Crystals that contain sodium and their computed minimum direct gaps

For 10 crystals that contain sodium I ran r2SCAN calculations in VASP 6.6.1. The table shows the resulting minimum direct gaps. The structures were relaxed beforehand with PBE, not with the method used for these values. The mean atomic mass column comes straight from the chemical formula, not from the calculations.

| crystal | mean atomic mass (u) | minimum direct gap (eV) |
|---|---|---|
| Na3VH6O7 (R3) | 14 | 4.27 |
| Na2CO3 (P6_3/mmc) | 18 | 3.80 |
| K3NaLi4S4 (P-43m) | 25 | 3.21 |
| NaLiAs2F12 (R-3m) | 25 | 5.65 |
| NaLiNb2O6 (Cmmm) | 31 | 2.45 |
| K5NaS3 (P-62m) | 35 | 1.85 |
| NaLaSn2O6 (Fm-3m) | 50 | 1.96 |
| NaBiO2 (C2/c) | 66 | 1.53 |
| NaYSe2 (R-3m) | 67 | 3.24 |
| Na2SnI3Br3 (Fmm2) | 87 | 0.84 |

I see a tendency for a larger minimum direct gap to come with a lower mean atomic mass, with a few entries that don't follow it. It doesn't hold for every pair. For NaYSe2 I get a minimum direct gap of 3.24 eV and a mean atomic mass of 67 u, for K5NaS3 a minimum direct gap of 1.85 eV and a mean atomic mass of 35 u, so NaYSe2 has the larger minimum direct gap but its mean atomic mass is higher. The mean minimum direct gap is 3.77 eV among the 3 crystals that contain lithium, against 2.50 eV among those that don't.